**How crystals that contain silicon differ in minimum direct gaps**

None of the values below were measured. The minimum direct gaps of these 8 crystals that contain silicon were calculated with WC in GPAW. Structural relaxation was done beforehand, with PBE. The mean atomic mass is not a result of the calculations. It follows directly from the chemical formula.

```
crystal          minimum direct gap (eV)  mean atomic mass (u)
TiSiC2 (P6_3mc)                    0.994                 24.99
SiPbO4 (P2_1)                      1.103                 49.88
SiGeC14 (Imm2)                     1.471                 16.80
Li6MoSiO8 (Pm)                     2.630                 18.35
TiSiO4 (F222)                      3.652                 23.32
TiSi2O6 (C2)                       4.188                 22.23
ZrSiO4 (F222)                      4.858                 30.55
HfSiO4 (F222)                      4.924                 45.10
```

Set side by side, the mean atomic masses and minimum direct gaps in the table do not follow each other in any obvious way. HfSiO4 tops the list for minimum direct gap with 4.924 eV, while TiSiC2 comes last with 0.994 eV. The minimum direct gap climbs steadily along TiSiO4 3.652 eV, ZrSiO4 4.858 eV, HfSiO4 4.924 eV, where one element is swapped for the next one down its group.